The table below lists the band gap, surface energy and electron affinity of 12 films that contain sulfur, calculated with PBEsol in GPAW 26.7.0.

| crystal | crystal structure | film | band gap (eV) | surface energy (J/m²) | electron affinity (eV) |
|---|---|---|---|---|---|
| Mn2SeS(11-20) | P3m1 | 4.0 Å | 0.195 | 0.45 | 4.50 |
| MgCd3S4(010) | P2_1/m | 7.6 Å | 0.504 | 0.72 | 4.70 |
| SnS(010) | Pnma | 10.0 Å | 0.767 | 0.47 | 4.23 |
| ZrS2(001) | P2_1/c | 12.4 Å | 0.969 | 0.92 | 4.47 |
| Ge2SnS3(11-20) | P3m1 | 3.8 Å | 1.107 | 0.20 | 3.81 |
| AgBi2S3Cl(010) | P2_1/m | 9.9 Å | 1.125 | 0.48 | 4.11 |
| BaS2(001) | Cmcm | 6.0 Å | 1.155 | 0.34 | 2.74 |
| SrSnS3(010) | Pnma | 5.8 Å | 1.604 | 0.55 | 4.54 |
| Sn2S3(010) | Pnma | 7.6 Å | 1.625 | 0.41 | 4.17 |
| ZnSiS3(010) | Cc | 22.2 Å | 1.688 | 0.51 | 4.30 |
| CsLiS(11-20) | P6_3/mmc | 6.4 Å | 1.884 | 0.37 | 1.83 |
| Mg3Se2S(010) | Cmc2_1 | 10.8 Å | 2.724 | 0.50 | 3.53 |

Crystals with a higher surface energy tend to have a larger electron affinity as well. Comparing Mg3Se2S(010) with Mn2SeS(11-20) gives a counterexample. The surface energy is higher for Mg3Se2S(010) (0.50 J/m² against 0.45 J/m²), while the electron affinity is smaller (3.53 eV against 4.50 eV). Likewise, ZrS2(001) does not follow the tendency when set beside SrSnS3(010). Its surface energy is higher (0.92 J/m² against 0.55 J/m² for SrSnS3(010)), and yet its electron affinity (4.47 eV) is smaller than that of SrSnS3(010) (4.54 eV). Of the crystals in the table, ZrS2(001) has the highest surface energy (0.92 J/m²) and Ge2SnS3(11-20) the lowest (0.20 J/m²).